We ran PBEsol calculations in VASP 6.6.1 for 10 crystals that contain mercury. The table shows the resulting mean nearest-neighbour distance and formation energy. Mean atomic masses come from the formulas, not from the calculations.

| crystal | structure | mean nearest-neighbour distance (Å) | formation energy (eV/atom) | mean atomic mass (u) |
|---|---|---|---|---|
| Hg3Bi2 | Pn-3m | 3.01 | 0.229 | 204 |
| Hg6Pb2Te6SeS | R3m | 2.73 | -0.121 | 156 |
| CdHg3Te4 | Cm | 2.82 | -0.195 | 153 |
| Hg5TeSe2S2 | C222 | 2.62 | -0.166 | 135 |
| Zn2Hg2TeSe2S | R3m | 2.49 | -0.352 | 106 |
| MgZnHgSe3 | P3m1 | 2.71 | -0.540 | 88 |
| Ba2HgO3 | C2/c | 2.32 | -1.932 | 87 |
| Ag2HgSiSe3O | Cm | 2.17 | -0.449 | 87 |
| Cu2HgGeTeSeS2 | Cm | 2.37 | -0.218 | 84 |
| Ba4ZnCu2HgO8 | I4/mmm | 2.10 | -1.796 | 67 |

In mean nearest-neighbour distance, Ba4ZnCu2HgO8 sits at the bottom with 2.10 Å. Hg3Bi2 sits at the top with 3.01 Å. Where the mean nearest-neighbour distance is larger, the mean atomic mass is usually higher too. Compare Cu2HgGeTeSeS2 and Ag2HgSiSe3O. Cu2HgGeTeSeS2 has a larger mean nearest-neighbour distance (2.37 Å, against 2.17 Å for Ag2HgSiSe3O), but a lower mean atomic mass (84 u, against 87 u). The mean nearest-neighbour distance of Hg6Pb2Te6SeS is 2.73 Å, close to the 2.71 Å of MgZnHgSe3. Yet the mean atomic mass is 156 u for Hg6Pb2Te6SeS and 88 u for MgZnHgSe3.